### Density of states near the Fermi level and work function for a set of films with (001) faces that contain tungsten

This table contains calculated values of density of states near the Fermi level and work function for 10 films with (001) faces that contain tungsten. All calculations were done in VASP using PBEsol.

```
crystal           crystal structure                     film  DOS within 0.2 eV of the Fermi level (states/eV per atom)  work function (eV)
Ta2W7(001)                        –  14 Å, Ta at the surface                                                        0.9                4.17
TiWSi(001)                        –    7 Å, W at the surface                                                        0.7                4.98
CoWP(001)                      Pnma                    6.7 Å                                                        0.7                4.34
CoWB(001)                      Pnma                    9.8 Å                                                        0.6                4.28
W2C(001)                       Pbcn                    7.8 Å                                                        0.6                4.05
Nb3Al4W3Si8(001)                  –  12 Å, Al at the surface                                                        0.5                3.30
Nb3W3Si8Ge4(001)                  –  12 Å, Ge at the surface                                                        0.5                4.31
WSi2(001)                         –  12 Å, Si at the surface                                                        0.5                4.52
W2MoSi6(001)                   Fmmm                   20.4 Å                                                        0.3                4.37
WO2(001)                     rutile                    5.3 Å                                                        0.2                3.78
```

No clear relation between the density of states near the Fermi level and the work function can be seen in this table.